This log entry collects the maximum atomic spin moments of 13 crystals that contain hafnium, calculated at the r2SCAN+rVV10 level in VASP 6.6.1. The geometries used here come from an earlier relaxation with PBE. Mean atomic mass comes from the chemical formula, not from the calculations.

| crystal | structure | mean atomic mass (u) | max. spin moment of an atom (μB) |
|---|---|---|---|
| Zr2Hf2NbVN6 | P3m1 | 63.9 | 0.000 |
| HfCoSi | half-Heusler | 88.5 | 0.692 |
| ZrHfVO6 | P3m1 | 46.3 | 1.139 |
| HfMn | WC type | 116.7 | 3.515 |
| HfFe | WC type | 117.2 | 2.227 |
| Hf2CoPt3Si4 | C222 | 111.3 | 1.144 |
| HfNbCrN3 | I4mm | 60.9 | 2.966 |
| Hf2TiCrN4 | P2/m | 64.1 | 2.357 |
| ZrHfCrN3 | P3m1 | 60.6 | 2.447 |
| Hf2FeCuO6 | R3 | 57.2 | 4.069 |
| Hf2CoNi3Si4 | C222 | 70.4 | 1.003 |
| Sr2HfRuO6 | C2/m | 55.1 | 1.486 |
| BaSrHfRuO6 | F-43m | 60.1 | 1.442 |

Of all entries, Hf2FeCuO6 comes out with the largest maximum atomic spin moment (4.069 μB) and Zr2Hf2NbVN6 with the smallest maximum atomic spin moment (0.000 μB). Knowing the maximum atomic spin moment of a crystal here says little about its mean atomic mass. Mean maximum atomic spin moment: 0.946 μB for the 3 crystals that contain silicon, 2.165 μB for all others.